Table of elastic constant C13, density, elastic constant C33 and elastic constant C11 for crystals of space group P-6

The calculations used PET-OMAD-S as implemented in UPET. They were carried out for 11 crystals of space group P-6. The table gives the resulting elastic constant C13, density, elastic constant C33 and elastic constant C11.

```
crystal   C13 (GPa)  density (g/cm³)  C33 (GPa)  C11 (GPa)
TiTaN2       139.69             9.86        594     439.68
Ta5NbN6      153.51            13.29        623     483.53
Zr3Sn3N8      72.35             5.23        216      91.07
Hf3Sn3N8      86.80             7.15        240     125.43
V3Ga3N8      113.43             4.38        277     208.50
Hf3Ge3N8      90.20             7.06        284     183.78
ZrPd4Si      151.54             9.93        180     240.30
TaNbP2       107.23             7.95        268     170.67
TaVMoP3      155.44             8.24        418     282.11
Ti3Sn3N8      90.74             4.81        249     137.61
Ir6Si2Ge     185.10            16.83        334     308.98
```

In most pairs of crystals, the one with the higher density also has the higher elastic constant C13. Compare Hf3Sn3N8 with V3Ga3N8. Hf3Sn3N8 has the higher density of the two, 7.15 g/cm³ against 4.38 g/cm³. Its elastic constant C13 is still lower, 86.80 GPa against 113.43 GPa. This pair is an exception.